We computed effective hole mass and band gap with MGGAC in VASP for 7 crystals that contain carbon, and the table gives the results. The geometries come from an earlier relaxation with HSE06+D3.

```
crystal          hole mass (mₑ)  band gap (eV)
CO2 (Pnma)                4.284          7.904
H3SeC4 (P2_1/c)           2.998          2.791
CS2 (Pnma)                2.330          3.838
Se2C (Pnma)               1.715          2.969
AuCN (P6mm)               1.584          1.734
AgCN (P6mm)               1.326          2.342
Te2C (Pnma)               0.800          1.369
```

- As a rule, crystals with a larger band gap here also have a larger effective hole mass, though not every pair follows it.
- Look at CS2 and H3SeC4 to see that the rule is not strict: CS2 has a larger band gap (3.838 eV against 2.791 eV), but a smaller effective hole mass (2.330 mₑ against 2.998 mₑ).
- The effective hole mass runs from 0.800 mₑ for Te2C up to 4.284 mₑ for CO2.